# Films with (010) faces that contain aluminium: work function and density of states near the Fermi level

This table collects calculated values for 7 films with (010) faces that contain aluminium. The properties shown are work function and density of states near the Fermi level, and every value comes from PBE calculations in SIESTA. These calculations did not relax the structures themselves. The structures had already been relaxed with PBEsol.

| crystal | crystal structure | film | work function (eV) | DOS within 0.2 eV of the Fermi level (states/eV per atom) |
|---|---|---|---|---|
| TaNbAl6(010) | C2/m | 9.6 Å | 4.1 | 0.4 |
| AlCo3B2(010) | – | 11 Å, Al at the surface | 2.9 | 0.7 |
| TiAl(010) | C2/m | 4.4 Å | 3.2 | 0.9 |
| Ba3Al2Si2(010) | Immm | 12.5 Å | 1.8 | 0.6 |
| TiTaAl4(010) | Amm2 | 9.7 Å | 4.0 | 0.5 |
| Al3CoRhRu(010) | Amm2 | 4.1 Å | 4.6 | 1.1 |
| TiAl3NiPt(010) | Amm2 | 5.8 Å | 4.2 | 0.6 |

The density of states near the Fermi level spans a range from 0.4 states/eV per atom for TaNbAl6(010) up to 1.1 states/eV per atom for Al3CoRhRu(010). These are the lowest and highest values in the table. In this table, the density of states near the Fermi level and the work function do not seem to be related in any clear way.